## Results for crystals of space group P6/mmm that contain oxygen: densities

Calculated with PBE in VASP, the densities of 13 crystals of space group P6/mmm that contain oxygen are collected in the table below. The mean atomic mass comes from the chemical formula, not from the calculations.

| crystal | density (g/cm³) | mean atomic mass (u) |
|---|---|---|
| SnBi3O | 8.2 | 152.3 |
| Tb4WO | 10.3 | 139.3 |
| Ta2NbO3 | 11.3 | 83.8 |
| Y3NbO | 4.3 | 75.1 |
| Sn2TeO3 | 7.4 | 68.8 |
| GeSn2O3 | 6.2 | 59.7 |
| CdTeO4 | 5.3 | 50.7 |
| Li2WO3 | 7.9 | 41.0 |
| NiCu2O3 | 6.0 | 39.0 |
| Mg3Zn2O | 3.0 | 36.6 |
| Mg3NbO2 | 2.8 | 33.0 |
| Mg2Ti3O3 | 3.2 | 30.0 |
| Ti3O4 | 3.6 | 29.7 |

In most pairs, the crystal with the higher density also has the higher mean atomic mass. Li2WO3 and Y3NbO run against this tendency: Li2WO3 has the higher density (7.9 g/cm³ against 4.3 g/cm³), yet its mean atomic mass is lower, 41.0 u against 75.1 u. The lower density of Y3NbO comes from its larger volume per atom, 28.7 Å³ compared with 8.6 Å³ for Li2WO3. This more than offsets its heavier atoms, because density is mass over volume per atom. The comparison of Ta2NbO3 with SnBi3O gives one more exception. Although Ta2NbO3 has the higher density (11.3 g/cm³ against 8.2 g/cm³), its mean atomic mass is lower than that of SnBi3O (83.8 u against 152.3 u). SnBi3O is less dense than Ta2NbO3 although its atoms are heavier. The reason is volume: each atom of SnBi3O occupies 30.7 Å³, against 12.3 Å³ for Ta2NbO3. Since density is mean atomic mass over volume per atom, the extra volume outweighs the extra mass. At 11.3 g/cm³, the density of Ta2NbO3 is the highest in the set, and at 2.8 g/cm³, that of Mg3NbO2 is the lowest. Averaged over the 3 crystals that contain magnesium, the density is 3.0 g/cm³, against 7.0 g/cm³ for the rest.